Results for crystals that contain sulfur: band gaps

G0W0@r2SCAN calculations in VASP gave the band gaps listed here for 10 crystals that contain sulfur. The structures used here came from an earlier relaxation with HSE06. Mean atomic masses were taken from the formulas and were not a result of the calculations. The calculations did not settle whether all of these crystals can be made, and some have never been made.

```json
[
  {"crystal": "GaCuS2 (I-42d)", "band gap (eV)": 1.7, "mean atomic mass (u)": 49.3},
  {"crystal": "CdS (P3m1)", "band gap (eV)": 2.0, "mean atomic mass (u)": 72.2},
  {"crystal": "MgS (wurtzite)", "band gap (eV)": 5.3, "mean atomic mass (u)": 28.2},
  {"crystal": "CuBS2 (I-42d)", "band gap (eV)": 2.4, "mean atomic mass (u)": 34.6},
  {"crystal": "SnS (Cmcm)", "band gap (eV)": 0.8, "mean atomic mass (u)": 75.4},
  {"crystal": "CdCu2SnSe2S2 (Fmm2)", "band gap (eV)": 0.4, "mean atomic mass (u)": 72.5},
  {"crystal": "CdSn5S6 (C2/m)", "band gap (eV)": 0.4, "mean atomic mass (u)": 74.9},
  {"crystal": "Zr2HfTiS6O2 (C2)", "band gap (eV)": 1.9, "mean atomic mass (u)": 52.8},
  {"crystal": "SnS (Pnma)", "band gap (eV)": 1.4, "mean atomic mass (u)": 75.4},
  {"crystal": "Mg4GaInAg2S8 (Amm2)", "band gap (eV)": 3.4, "mean atomic mass (u)": 47.1}
]
```

Crystals that contain tin, 4 in all, averaged 0.8 eV in band gap, against 2.8 eV for the remaining ones. On the whole, a higher mean atomic mass went with a smaller band gap in this table. The comparison of SnS (Pnma) with CdCu2SnSe2S2 ran the other way. With 75.4 u against 72.5 u, SnS (Pnma) had the higher mean atomic mass, yet its band gap of 1.4 eV was larger than the 0.4 eV of CdCu2SnSe2S2. Another exception was found for CdS and GaCuS2. The mean atomic mass of CdS was higher (72.2 u against 49.3 u for GaCuS2), but its band gap of 2.0 eV was larger than the 1.7 eV of GaCuS2.